### Density, band gap and volume per atom of crystals of space group P-4m2 that contain oxygen

The table lists density, band gap and volume per atom for 11 crystals of space group P-4m2 that contain oxygen. All values were calculated with PBE in VASP 6.6.1.

```
crystal	density (g/cm³)	band gap (eV)	volume per atom (Å³)
ZrHfSi2O8	6.0	2.15	10.5
Ta2MoSiO8	8.1	0.00	10.5
ScTaO4	7.4	2.57	10.8
ZrHf2SiO8	7.7	1.71	10.9
ZrHfTa2O8	9.5	0.00	11.0
HfNbSn2O8	7.6	0.00	11.6
YTaO4	7.9	2.38	11.7
HfNb2SnO8	7.2	0.00	11.7
KNa3Ta2Nb2O12	5.5	1.88	12.7
LaTaO4	8.3	2.05	12.8
K3NaTa2Nb2O12	5.6	1.82	13.0
```

Replace one element by the next one down its group: ScTaO4 10.8 Å³, YTaO4 11.7 Å³, LaTaO4 12.8 Å³. Each step raises the volume per atom. Density and volume per atom do not follow each other in any clear way in this set. To find the density, divide the mean atomic mass by the volume per atom. Taking mass in u and volume in Å³, a factor of 1.6605 converts the result to g/cm³. Split the table in two. The 3 crystals that contain silicon average 10.6 Å³ in volume per atom, the others 11.9 Å³.